The table lists the distance to the site's neighbours and maximum gap near the Fermi level of 13 bromine-doped crystals, all calculated with PBEsol in VASP 6.6.1.

| crystal | crystal structure | defect | mean distance to neighbours (Å) | max. gap near the Fermi level (eV) |
|---|---|---|---|---|
| NaClO3 | P2_1/m | Br-doped, cell of 30 atoms | 1.676 | 4.389 |
| MgZn3Cl8 | P1 | Br-doped, cell of 24 atoms | 2.399 | 4.050 |
| Zn3Cd3SeS5 | P3m1 | Br-doped, cell of 36 atoms | 2.804 | 0.864 |
| HfS2 | – | Br-doped, sheet, cell of 36 atoms | 2.800 | 1.121 |
| ZnCdSeS | P3m1 | Br-doped, cell of 36 atoms | 2.769 | 1.013 |
| WSe2 | – | Br-doped, sheet, cell of 36 atoms | 2.615 | 1.420 |
| MgZnCdO3 | Cm | Br-doped, cell of 24 atoms | 2.594 | 0.617 |
| Pt2SnS6 | – | Br-doped, sheet, cell of 27 atoms | 2.876 | 1.059 |
| SiO2 | I-42d | Br-doped, cell of 24 atoms | 2.410 | 3.159 |
| CaCl2 | fluorite | Br-doped, cell of 48 atoms | 2.963 | 4.631 |
| Mg2HgSeS2 | P3m1 | Br-doped, cell of 24 atoms | 2.838 | 0.808 |
| MgTe | wurtzite | Br-doped, cell of 36 atoms | 2.803 | 2.063 |
| LaCuSO | P4/nmm | Br-doped, cell of 32 atoms | 3.093 | 1.309 |

Of the crystals in the table, Br-doped LaCuSO has the largest distance to the site's neighbours, at 3.093 Å, and Br-doped NaClO3 the smallest, at 1.676 Å. As far as this table goes, the distance to the site's neighbours does not follow the maximum gap near the Fermi level in any clear way. A mean distance to the site's neighbours of 2.346 Å is found for the 3 crystals that contain chlorine, and of 2.760 Å for the rest.